## Calculated elastic constant C11, elastic constant C33, elastic constant C13 and mean nearest-neighbour distance of crystals of space group R3m that contain sulfur

For this exercise we took 10 crystals of space group R3m that contain sulfur and calculated their elastic constant C11, elastic constant C33, elastic constant C13 and mean nearest-neighbour distance with Stillinger-Weber, using LAMMPS 22 Jul 2025. The results are in the table.

| crystal | C11 (GPa) | C33 (GPa) | C13 (GPa) | mean nearest-neighbour distance (Å) |
|---|---|---|---|---|
| Zn4HgS5 | 112 | 122 | 63.25 | 2.352 |
| Zn3Hg2S5 | 130 | 127 | 63.23 | 2.385 |
| Hg7Se2S5 | 96 | 99 | 44.89 | 2.551 |
| Hg7Se3S4 | 92 | 95 | 43.03 | 2.560 |
| ZnCdSeS | 120 | 129 | 39.81 | 2.427 |
| Hg5Te4S | 69 | 72 | 33.43 | 2.712 |
| Zn2Cd5Se6S | 109 | 100 | 32.59 | 2.525 |
| Cd2Hg6Te6SeS | 71 | 73 | 31.81 | 2.676 |
| Cd5TeSeS3 | 100 | 106 | 31.10 | 2.564 |
| Cd4Te2SeS | 82 | 90 | 29.34 | 2.643 |

When we sorted the crystals by elastic constant C13, the mean nearest-neighbour distance mostly went the other way: where the elastic constant C13 was higher, the mean nearest-neighbour distance was usually smaller. Not all crystals followed this. Compared with Cd5TeSeS3, Hg5Te4S had a higher elastic constant C13, 33.43 GPa against 31.10 GPa, and still a larger mean nearest-neighbour distance, 2.712 Å against 2.564 Å.

We found a further exception when we compared Hg7Se2S5 with ZnCdSeS. The elastic constant C13 of Hg7Se2S5 was higher, at 44.89 GPa against 39.81 GPa, while its mean nearest-neighbour distance was larger, at 2.551 Å against 2.427 Å. The 7 crystals that contain selenium had a mean elastic constant C13 of 36.08 GPa. For the other crystals the mean was 53.30 GPa.